I calculated the transverse speed of sound, static permittivity, longitudinal speed of sound and mean nearest-neighbour distance of 14 crystals that contain indium with PBEsol in the unnamed plane-wave code, and the table below lists the results.

| crystal | structure | transverse speed of sound (km/s) | static relative permittivity | longitudinal speed of sound (km/s) | mean nearest-neighbour distance (Å) |
|---|---|---|---|---|---|
| In2SeS | Pmn2_1 | 1.84 | 21 | 3.2 | 2.5684 |
| KMg2InS4 | I-42m | 2.06 | 8 | 4.2 | 2.5288 |
| Na2GaInS4 | I-4 | 1.85 | 8 | 3.9 | 2.4237 |
| AlInS3 | R3c | 3.10 | 18 | 5.9 | 2.4201 |
| AlInP2 | P3m1 | 3.16 | 12 | 5.8 | 2.4115 |
| ScInN2 | R-3m | 4.09 | 43 | 7.2 | 2.2609 |
| CaIn2O4 | spinel | 2.65 | 10 | 5.7 | 2.2022 |
| Sc2AlIn2N5 | Cm | 4.40 | 43 | 7.6 | 2.1714 |
| ScInO3 | R3c | 3.53 | 17 | 6.9 | 2.0709 |
| Sc2InF9 | Cmmm | 3.59 | 8 | 6.9 | 2.0145 |
| Al2Ga3InAsN5 | P3 | 3.83 | 13 | 6.9 | 1.9904 |
| AlInO3 | R32 | 3.88 | 13 | 7.3 | 1.9726 |
| NbIn2SbO8 | Cm | 2.53 | 31 | 6.0 | 1.9586 |
| Zn2AlInO5 | P6_3/mmc | 3.12 | 10 | 6.5 | 1.9473 |

Of all rows, Sc2AlIn2N5 shows the highest longitudinal speed of sound, at 7.6 km/s. The lowest longitudinal speed of sound belongs to In2SeS, at 3.2 km/s. I see a tendency for the longitudinal speed of sound to be higher where the transverse speed of sound is higher. One exception is AlInP2: its transverse speed of sound is higher than that of NbIn2SbO8 (3.16 km/s against 2.53 km/s), yet its longitudinal speed of sound is lower (5.8 km/s against 6.0 km/s). I split the table: the 4 crystals that contain sulfur average 4.3 km/s in longitudinal speed of sound, the remaining ones 6.7 km/s.